The following table gives calculated effective hole mass and band gap for 6 crystals of space group Cm. The calculations used PBE and were carried out in GPAW.

| crystal | hole mass (mₑ) | band gap (eV) |
|---|---|---|
| Al2Ga2InAs4P | 0.134 | 0.703 |
| MgZnPb2Te4 | 0.660 | 1.149 |
| Li2CuTeS3I | 0.775 | 1.179 |
| Al2GaB3P6 | 0.318 | 0.636 |
| In2Sb2Te5Se | 0.421 | 0.302 |
| ZrSiC2 | 1.628 | 0.337 |

The largest band gap in the table belongs to Li2CuTeS3I, and the smallest band gap belongs to In2Sb2Te5Se. There is no clear connection here between band gap and effective hole mass. Averaged over the 3 crystals that contain tellurium, the band gap is 0.877 eV, compared with 0.559 eV for the remaining crystals.